Values of maximum zone-centre phonon frequency without LO shift, elastic constant C13, Debye temperature and minimum direct gap in crystals of space group I-4m2

For 10 crystals of space group I-4m2, the table reports the maximum zone-centre phonon frequency without LO shift, elastic constant C13, Debye temperature and minimum direct gap as calculated with PBEsol in VASP 6.6.1. Such calculations do not reveal whether each of these crystals can be made. A few of them exist only on paper.

\begin{tabular}{lrrrr}
\hline
crystal & max. phonon at Γ, no LO shift (cm⁻¹) & C13 (GPa) & elastic Debye temperature (K) & minimum direct gap (eV) \\
\hline
Ga2BP3 & 647.8 & 69.5 & 532.36 & 0.567 \\
Al2GaSbAs2 & 364.6 & 47.3 & 322.47 & 0.883 \\
KLiCdTe2 & 284.1 & 10.9 & 144.33 & 1.339 \\
Ga3In2As4P & 325.2 & 49.0 & 300.31 & 0.152 \\
Al2In3P5 & 423.1 & 59.0 & 354.44 & 1.211 \\
Zn5TeSe2S2 & 301.7 & 54.0 & 283.47 & 1.093 \\
Al3P2N & 529.7 & 85.8 & 590.04 & 0.805 \\
AlGa4Sb5 & 329.6 & 37.8 & 260.39 & 0.216 \\
Ga3AsP2 & 362.5 & 56.5 & 394.58 & 1.275 \\
Al3Sb2P & 379.7 & 47.1 & 328.21 & 0.770 \\
\hline
\end{tabular}

The table places Al3P2N at the top in Debye temperature with 590.04 K and KLiCdTe2 at the bottom with 144.33 K. The table shows a tendency for the Debye temperature to be higher when the maximum zone-centre phonon frequency without LO shift is higher. Compared with Ga3AsP2, Al3Sb2P has a higher maximum zone-centre phonon frequency without LO shift (379.7 cm⁻¹ against 362.5 cm⁻¹) and still a Debye temperature that is lower (328.21 K against 394.58 K). Among the crystals that contain phosphorus, 6 in number, the Debye temperature averages 416.66 K. Among the rest it averages 252.67 K.